**The lattice parameters a of crystals of space group I4/m that contain oxygen**

Using the chgnet package and CHGNet 0.3.0+D3(BJ), I worked out the lattice parameters a of 7 crystals of space group I4/m that contain oxygen. The results are gathered in the table. The mean atomic mass in the table follows from the formula alone, not from any calculation.

```json
[
  {"crystal": "Ca2ScSbO6", "a (Å)": 5.55, "mean atomic mass (u)": 34},
  {"crystal": "Ca2ScAsO6", "a (Å)": 5.40, "mean atomic mass (u)": 30},
  {"crystal": "Sr2TiSnO6", "a (Å)": 5.60, "mean atomic mass (u)": 44},
  {"crystal": "Ca2ScVO6", "a (Å)": 5.41, "mean atomic mass (u)": 27},
  {"crystal": "Ca2ScPO6", "a (Å)": 5.26, "mean atomic mass (u)": 25},
  {"crystal": "Sr2NiWO6", "a (Å)": 5.58, "mean atomic mass (u)": 51},
  {"crystal": "Ca2ScNbO6", "a (Å)": 5.55, "mean atomic mass (u)": 31}
]
```

I see a general tendency for the mean atomic mass to be higher when the lattice parameter a is larger. It is a tendency, not a law. Sr2TiSnO6 and Sr2NiWO6 break the pattern. With 5.60 Å, Sr2TiSnO6 has the larger lattice parameter a (against 5.58 Å for Sr2NiWO6), while its mean atomic mass of 44 u is lower than the 51 u of Sr2NiWO6. The lattice parameters a range from 5.26 Å for Ca2ScPO6 up to 5.60 Å for Sr2TiSnO6.